I computed the band gaps for 9 crystals of space group I4/mcm with PBEsol, using FLEUR MaX-R8.1, and collect the results in the following table. Before these calculations, I relaxed the crystal structures with PBE. Unlike the other columns, the mean atomic mass comes from the formula and not from any calculation.

| crystal | band gap (eV) | mean atomic mass (u) |
|---|---|---|
| MgTiO3 | 2.14 | 24.0 |
| Zr2Si | 0.00 | 70.2 |
| Al2Pt | 0.00 | 83.0 |
| LiInTe2 | 0.41 | 94.2 |
| NaInTe2 | 0.58 | 98.3 |
| KInTe2 | 0.96 | 102.3 |
| RbInTe2 | 1.08 | 113.9 |
| CsPbBr3 | 1.85 | 116.0 |
| W5Ge3 | 0.00 | 142.1 |

I looked for a connection between the mean atomic mass and the band gap but see none that is clear. I find a steady rise in the band gap as one element is replaced by the next heavier one in its group: LiInTe2 0.41 eV, NaInTe2 0.58 eV, KInTe2 0.96 eV, RbInTe2 1.08 eV.